**Summary of band gap, density and volume per atom for crystals that contain oxygen**

The table lists the band gap, density and volume per atom of 14 crystals that contain oxygen, calculated with LAK in VASP. Mean atomic masses are given for reference and were obtained from the formulae, not from the calculations.

| crystal | band gap (eV) | mean atomic mass (u) | density (g/cm³) | volume per atom (Å³) |
|---|---|---|---|---|
| SiO2 (I4_1/amd) | 7.383 | 20.0 | 3.876 | 8.581 |
| Li4SiO4 (Cmcm) | 6.360 | 13.3 | 2.451 | 9.021 |
| Mg3ZnO4 (Pmmm) | 3.933 | 25.3 | 4.428 | 9.484 |
| ZnGeO3 (R3c) | 2.534 | 37.2 | 6.363 | 9.708 |
| TiMnO3 (R-3) | 2.108 | 30.2 | 4.522 | 11.076 |
| Mg2As2O7 (C2/m) | 4.291 | 28.2 | 3.920 | 11.956 |
| Zr2HfTiO8 (P-1) | 2.936 | 44.7 | 6.004 | 12.371 |
| Ba2TaGaO6 (Fm-3m) | 4.551 | 62.1 | 7.645 | 13.495 |
| ReO3 (ReO3 type) | 0.000 | 58.6 | 7.176 | 13.548 |
| SrSn2PbO6 (P4/mmm) | 2.457 | 62.8 | 7.566 | 13.787 |
| ReW3O12 (P4/mmm) | 0.000 | 58.1 | 6.969 | 13.845 |
| YScO3 (P6_3/mmc) | 3.737 | 36.4 | 4.341 | 13.912 |
| TaTlO3 (Fd-3m) | 0.723 | 86.7 | 9.223 | 15.604 |
| LuSiO (R-3m) | 1.066 | 73.0 | 7.301 | 16.607 |

Of the crystals listed, TaTlO3 has the highest density, at 9.223 g/cm³, and Li4SiO4 the lowest, at 2.451 g/cm³. Crystals with a higher density tend to have a higher mean atomic mass as well, though not without exceptions.

The tendency does not hold for Ba2TaGaO6 compared with LuSiO. With density values of 7.645 g/cm³ and 7.301 g/cm³, their mean atomic masses are 62.1 u and 73.0 u, so the mean atomic mass of Ba2TaGaO6 is lower. The lower density of LuSiO compared with Ba2TaGaO6 is explained by its larger volume per atom, 16.607 Å³ against 13.495 Å³. The higher mean atomic mass of LuSiO is outweighed by this, as density is mean atomic mass over volume per atom.